Below are density and Poisson's ratio of 6 crystals that contain vanadium. All values were calculated with SevenNet-0 in SevenNet 0.13.0.

```
crystal      structure  density (g/cm³)  Poisson's ratio
Nb5VNi2          P-4m2              8.2           0.3966
VMoH                Cm              7.9           0.4416
VFeSb     half-Heusler              7.7           0.4342
Zr7VN8           P-3m1              6.8           0.3280
ZrVN2             Pmmm              6.5           0.3922
Nb2VSnO8          Imm2              5.5           0.3201
```

Crystals with a higher density mostly have a higher Poisson's ratio, with some exceptions. Nb5VNi2 and VMoH go against this: Nb5VNi2 has the higher density (8.2 g/cm³ against 7.9 g/cm³) but the lower Poisson's ratio (0.3966 against 0.4416). The highest density belongs to Nb5VNi2 (8.2 g/cm³), the lowest density to Nb2VSnO8 (5.5 g/cm³).